This table collects effective hole mass and mean nearest-neighbour distance for 7 crystals that contain selenium, each calculated with PBE+D3 in CP2K 2026.2.

```
crystal              hole mass (mₑ)  mean nearest-neighbour distance (Å)
Ga4TeSe3 (P3m1)                0.18                                 2.49
GaInSeS (R3m)                  0.23                                 2.52
Cd2SeS (P3m1)                  0.25                                 2.57
ZnCd4Se5 (Imm2)                0.16                                 2.58
CaLi4Se2I2 (P4/mmm)            0.60                                 2.64
SrSbSe3 (R-3)                  1.36                                 2.66
NaLuSeS (I4_1md)               0.51                                 2.71
```

On the whole, mean nearest-neighbour distance follows effective hole mass: where the effective hole mass is larger, the mean nearest-neighbour distance tends to be larger. GaInSeS and ZnCd4Se5 go against this: GaInSeS has the larger effective hole mass of the two (0.23 mₑ against 0.16 mₑ), yet its mean nearest-neighbour distance is smaller, 2.52 Å against 2.58 Å. At the top of the range in mean nearest-neighbour distance stands NaLuSeS with 2.71 Å. At the bottom stands Ga4TeSe3 with 2.49 Å.